Calculations with PET-OMAD-S in UPET were carried out for 9 films that contain sulfur, and the resulting surface energy and mean nearest-neighbour distance are collected below.

| crystal | crystal structure | film | surface energy (J/m²) | mean nearest-neighbour distance (Å) |
|---|---|---|---|---|
| MgHg2Te2S(11-20) | P3m1 | 4.5 Å | 0.17 | 2.5790 |
| Cd4Se3S(010) | Cm | 10.6 Å | 0.31 | 2.5483 |
| Cd2SeS(110) | P4/mmm | 8.3 Å | 0.32 | 2.6957 |
| Cd3Se2S(100) | I-4m2 | 8.6 Å | 0.35 | 2.5335 |
| Cd4SeS3(11-20) | P3m1 | 10.6 Å | 0.35 | 2.4980 |
| MgZnCd2S4(11-20) | P3m1 | 8.0 Å | 0.40 | 2.3778 |
| GeS(11-20) | R3m | 5.6 Å | 0.51 | 2.3444 |
| LuS(110) | rock salt | 7.5 Å | 0.75 | 2.6162 |
| KYS2(11-20) | R-3m | 6.1 Å | 0.82 | 2.7512 |

Values of the surface energy range from 0.17 J/m² for MgHg2Te2S(11-20) to 0.82 J/m² for KYS2(11-20). A clear connection between the mean nearest-neighbour distance and the surface energy is not apparent in these data. A mean surface energy of 0.35 J/m² is obtained for the 5 crystals that contain cadmium, compared with 0.56 J/m² for the rest.